We run SCAN calculations in VASP on 8 crystals that contain oxygen and collect their minimum direct gap and effective electron mass in the table below.

```
crystal    structure  minimum direct gap (eV)  electron mass (mₑ)
BaHfAs2O8      P-3m1                      4.6                0.48
LaYO3           P3m1                      4.9                1.00
ZrHfPb2O6      Fm-3m                      2.7                0.28
MgZrO3          P4mm                      3.1                0.46
LuTaO4          P2_1                      3.8                1.76
Ba2SnO4       I4/mmm                      3.7                0.39
LaScAl2O6      P-3m1                      4.2                2.12
HfO2          Pca2_1                      5.1                1.97
```

If we compare any two crystals, the one with the larger minimum direct gap most often has the larger effective electron mass as well. Not every pair follows it. BaHfAs2O8 has a minimum direct gap of 4.6 eV and LuTaO4 one of 3.8 eV, but the effective electron mass of BaHfAs2O8 is 0.48 mₑ, which is smaller than the 1.76 mₑ of LuTaO4. If we scan the effective electron mass column, LaScAl2O6 comes out on top and ZrHfPb2O6 ends up at the bottom.

Keep in mind that calculations like these cannot show whether every one of these crystals can be made. Some exist only on paper.